## Calculated minimum direct gap and electron affinity for films that contain zinc

The following data cover 18 films that contain zinc. For each, the table gives the minimum direct gap and electron affinity, calculated with r2SCAN in the unnamed code. Before these calculations, the structures had been relaxed with another method, PBEsol.

\begin{tabular}{lrrrr}
\hline
crystal & crystal structure & film & minimum direct gap (eV) & electron affinity (eV) \\
\hline
Mg3ZnO4(110) & P4/mmm & 10.6 Å & 3.5 & 1.879 \\
ScZnAlO4(11-20) & R3m & 6.4 Å & 3.8 & 2.611 \\
Mg2Zn3S5(11-20) & R3m & 7.7 Å & 3.4 & 3.043 \\
MgZnO2(11-20) & P3m1 & 4.9 Å & 2.6 & 3.179 \\
ZnS(11-20) & P6\_3mc & 9.5 Å & 3.2 & 3.232 \\
ScZnInO4(11-20) & R3m & 5.1 Å & 2.2 & 3.376 \\
Zn4CdS5(11-20) & R3m & 5.8 Å & 2.7 & 3.475 \\
Zn2Cd2TeS3(11-20) & P3m1 & 8.1 Å & 2.0 & 3.654 \\
MgZn3O4(010) & Cm & 6.5 Å & 2.3 & 3.799 \\
Zn5Te2S3(100) & C2 & 8.9 Å & 1.7 & 3.955 \\
Zn2CdHgS4(11-20) & P3m1 & 9.8 Å & 2.0 & 4.035 \\
ZnGa2S4(101) & I-42m & 13.9 Å & 2.4 & 4.110 \\
ZnHg4Te4Se(11-20) & R3m & 9.0 Å & 1.0 & 4.183 \\
ZnHgTeSe(11-20) & R3m & 8.6 Å & 1.3 & 4.253 \\
ZnHgSeS(11-20) & R3m & 12.2 Å & 1.3 & 4.577 \\
MgZn4O5(100) & I-4 & 14.4 Å & 1.6 & 4.590 \\
Zn3CdO4(11-20) & P3m1 & 8.2 Å & 1.3 & 4.702 \\
ZnGeO3(11-20) & R-3 & 7.5 Å & 2.6 & 4.971 \\
\hline
\end{tabular}

As a rule, crystals with a larger minimum direct gap have a smaller electron affinity, though the tendency is not strict. Compare ZnGeO3(11-20) with Zn5Te2S3(100): the minimum direct gap of ZnGeO3(11-20) is larger (2.6 eV against 1.7 eV), while its electron affinity is larger (4.971 eV against 3.955 eV). This runs against the tendency. Among these crystals the electron affinity is largest for ZnGeO3(11-20) and smallest for Mg3ZnO4(110), with values of 4.971 eV and 1.879 eV. A mean electron affinity of 4.338 eV is found for the 3 crystals that contain selenium, against 3.641 eV for all other crystals in the table.